### Table of mean nearest-neighbour distance, work function and surface energy for films with (001) faces

The table lists the mean nearest-neighbour distance, work function and surface energy of 6 films with (001) faces, as calculated with r2SCAN in VASP 6.6.1.

| crystal | crystal structure | film | mean nearest-neighbour distance (Å) | work function (eV) | surface energy (J/m²) |
|---|---|---|---|---|---|
| NiRuSiGe(001) | P2_1 | 13.9 Å | 2.373 | 4.48 | 1.853 |
| TaNiB2(001) | Pnma | 8.1 Å | 1.979 | 4.87 | 3.126 |
| RhRu2(001) | C2/m | 12.3 Å | 2.613 | 4.92 | 2.636 |
| BeAu(001) | P2_13 | 4.7 Å | 2.330 | 4.72 | 1.036 |
| ZrTiSi4(001) | P2/c | 4.3 Å | 2.460 | 3.64 | 1.788 |
| PtO2(001) | Pnnm | 4.7 Å | 1.945 | 5.58 | 2.679 |

The surface energy mostly increases along with the work function. RhRu2(001) does not follow this tendency. Compared with TaNiB2(001), it has the larger work function (4.92 eV against 4.87 eV), but the lower surface energy (2.636 J/m² against 3.126 J/m²).